### Comparing density, net spin moment per atom and lattice parameter a among crystals of the CsCl type

Using Quantum ESPRESSO 7.5 with AM05, the density, net spin moment per atom and lattice parameter a were calculated for 9 crystals of the CsCl type, and the results are gathered in the table.

| crystal | density (g/cm³) | net moment per atom (μB) | a (Å) |
|---|---|---|---|
| AlFe | 6.01 | 0.3 | 2.84 |
| VFe | 7.80 | 0.4 | 2.83 |
| MnZn | 7.95 | 1.4 | 2.93 |
| FeCo | 8.75 | 2.2 | 2.79 |
| MnPd | 9.30 | 2.2 | 3.07 |
| FeRh | 10.14 | 2.1 | 2.96 |
| MnHg | 12.56 | 1.8 | 3.23 |
| MnAu | 13.60 | 0.0 | 3.13 |
| CoPt | 16.23 | 1.2 | 2.96 |

Looking down the table, the crystals with a higher density mostly show a larger lattice parameter a as well. Not every crystal follows this pattern. Compare FeCo and AlFe, whose density values are 8.75 g/cm³ and 6.01 g/cm³, respectively. Although the density of FeCo is higher, its lattice parameter a (2.79 Å) is smaller than that of AlFe (2.84 Å). At one end of the range sits MnHg, with a lattice parameter a of 3.23 Å. At the other end is FeCo, with 2.79 Å.